Listed below are the mean nearest-neighbour distance and band gap of 8 crystals of space group Fm-3m that contain iodine. None of the values is taken from experiment: each was calculated with PBEsol, with VASP used for the runs. Calculations of this kind do not show whether all of these crystals can be made, and some of them exist only on paper.

```
crystal    mean nearest-neighbour distance (Å)  band gap (eV)
Rb2PdI6                                 2.9519            0.0
Ba2AgIO6                                2.1659            0.0
Sr2AgIO6                                2.1405            0.0
Na2LuAgI6                               3.1583            1.9
Cs2LuAgI6                               3.1818            2.0
Rb2LuAgI6                               3.1744            2.0
K2LuAgI6                                3.1692            2.0
Cs2KScI6                                3.1880            2.3
```

- The mean nearest-neighbour distance and the band gap are seen to rise together in most cases, so that crystals with a larger mean nearest-neighbour distance tend to show a larger band gap.
- At one end of the range lies Cs2KScI6, whose mean nearest-neighbour distance of 3.1880 Å is the largest in the table. At the other end lies Sr2AgIO6, with 2.1405 Å.
- The series Na2LuAgI6 3.1583 Å, K2LuAgI6 3.1692 Å, Rb2LuAgI6 3.1744 Å, Cs2LuAgI6 3.1818 Å may be considered. A single element is replaced by the next one down its group each time, and the mean nearest-neighbour distance is found to increase at every step.